Computed band gaps across crystals that contain magnesium

This table gathers calculated values of band gaps for 11 crystals that contain magnesium. The calculations used HSE06@PBE and were run in GPAW. All structures had been relaxed with PBE before these calculations. The mean atomic mass is set by the formula, not by the calculations.

```
crystal,structure,mean atomic mass (u),band gap (eV)
Mg4SiGeO8,P3m1,23.3,5.6
CaMgF4,P4/mmm,23.4,8.3
Mg2GeO4,P-3m1,26.5,5.1
Ba3CaMg2B3O9F3,R3,35.0,5.6
SrMgZnN2,P2/m,41.1,2.1
MgCdO2,P4/mmm,42.2,1.7
BaSrMgTeO6,F-43m,47.3,3.6
Ba3MgNb2O9,P-3m1,51.1,4.6
MgSe,rock salt,51.6,2.7
Mg2TeSe,P4/mmm,63.8,1.4
Mg3Te2Se,P3m1,67.8,2.6
```

As a general tendency, the mean atomic mass is lower in crystals whose band gap is larger. The trend does not hold for Ba3MgNb2O9 and SrMgZnN2. Although Ba3MgNb2O9 has the larger band gap (4.6 eV versus 2.1 eV), its mean atomic mass of 51.1 u is higher than the 41.1 u of SrMgZnN2. We see the same departure for MgSe compared with MgCdO2. The band gap is larger for MgSe (2.7 eV against 1.7 eV), yet the mean atomic mass is higher for MgSe (51.6 u against 42.2 u). On average, the band gap is 2.2 eV for the 3 crystals that contain selenium and 4.6 eV for the others. In this set, the band gap spans 1.4 eV (Mg2TeSe) to 8.3 eV (CaMgF4).